We calculated the elastic constant C44 and Debye temperature of 15 crystals that contain aluminium. The method was PET-OMat-S, and the program was UPET.

```
crystal      structure  C44 (GPa)  elastic Debye temperature (K)
Al2CO             R-3m        102                            907
AlCo5Ag6          P3m1         27                            268
Hf2AlAsTe2       P-4m2         43                            245
GaAlAs2         P4/mmm         21                            309
AlNiCu            P3m1         55                            404
Ti2Al5Co        P4/mmm         90                            565
Al4CoNiRu2        R-3m        101                            556
Al5InP6           P3m1         36                            466
Y3Al2InN6         P31m         48                            417
AlPd3           I4/mcm         53                            295
TaAlGa2          I-4m2         75                            389
Al2Ga2InSb5        R3m         22                            236
HfTaAlC          P-3m1        113                            412
Al5As2N3         I-4m2         72                            499
Ti2CrAl12Mo     P4/mmm         90                            606
```

Sorting by Debye temperature roughly sorts the crystals by elastic constant C44 as well. Where the Debye temperature is higher, the elastic constant C44 is usually higher. Al5InP6 and TaAlGa2 run against this trend. Al5InP6 has the higher Debye temperature (466 K against 389 K). Yet its elastic constant C44 is lower, at 36 GPa against 75 GPa. Ti2Al5Co and HfTaAlC form another exception. The Debye temperature of Ti2Al5Co (565 K) is higher than that of HfTaAlC (412 K). The elastic constant C44 of Ti2Al5Co (90 GPa) is, however, lower than that of HfTaAlC (113 GPa). Of all crystals listed, HfTaAlC has the highest elastic constant C44 (113 GPa). GaAlAs2 has the lowest elastic constant C44 (21 GPa). AlNiCu and HfTaAlC are almost equal in Debye temperature. They are far apart in elastic constant C44: 55 GPa against 113 GPa. Their values of Debye temperature are 404 K and 412 K.